**The minimum optical phonon frequency and lattice thermal conductivity at 300 K of crystals of space group R3m**

For 14 crystals of space group R3m, the following table gives the minimum optical phonon frequency and lattice thermal conductivity at 300 K as calculated with r2SCAN in the unnamed plane-wave code. We take the mean atomic mass directly from the formula rather than from the calculations.

| crystal | min. optical phonon at Γ (cm⁻¹) | mean atomic mass (u) | lattice thermal conductivity at 300 K (W/(m K)) |
|---|---|---|---|
| Cd5Te2Se3 | 21.2 | 105.4 | 4.2 |
| Ga4In3Sb7 | 23.6 | 105.4 | 12.1 |
| Ga3In2Sb5 | 28.8 | 104.8 | 11.5 |
| Mg2Cd3Te5 | 22.2 | 102.4 | 5.3 |
| Ge11Pb3 | 23.4 | 101.5 | 9.6 |
| In7Sb2As4P | 22.9 | 98.4 | 11.1 |
| Al2Ga3Sb5 | 34.7 | 87.2 | 35.3 |
| AlIn3As2P2 | 40.8 | 72.9 | 22.6 |
| AlGa3InAs5 | 40.6 | 72.6 | 20.9 |
| Ga5As3P2 | 49.2 | 63.5 | 33.7 |
| Si3Ge11 | 41.6 | 63.1 | 41.7 |
| B7Sb2As2P3 | 69.3 | 40.1 | 149.7 |
| Ga3B2P5 | 68.9 | 38.6 | 32.9 |
| Al2Ga3N5 | 95.0 | 33.3 | 127.3 |

The minimum optical phonon frequency is highest for Al2Ga3N5, at 95.0 cm⁻¹, and lowest for Cd5Te2Se3, at 21.2 cm⁻¹. The table shows a general tendency for the minimum optical phonon frequency to increase along with the lattice thermal conductivity at 300 K, although not in every case. An exception is Al2Ga3Sb5: its lattice thermal conductivity at 300 K of 35.3 W/(m K) is higher than that of AlIn3As2P2 (22.6 W/(m K)), while its minimum optical phonon frequency of 34.7 cm⁻¹ is lower than that of AlIn3As2P2 (40.8 cm⁻¹). Likewise, Si3Ge11 has a higher lattice thermal conductivity at 300 K than Ga3B2P5 (41.7 W/(m K) versus 32.9 W/(m K)) and still has a minimum optical phonon frequency that is lower, with 41.6 cm⁻¹ against 68.9 cm⁻¹.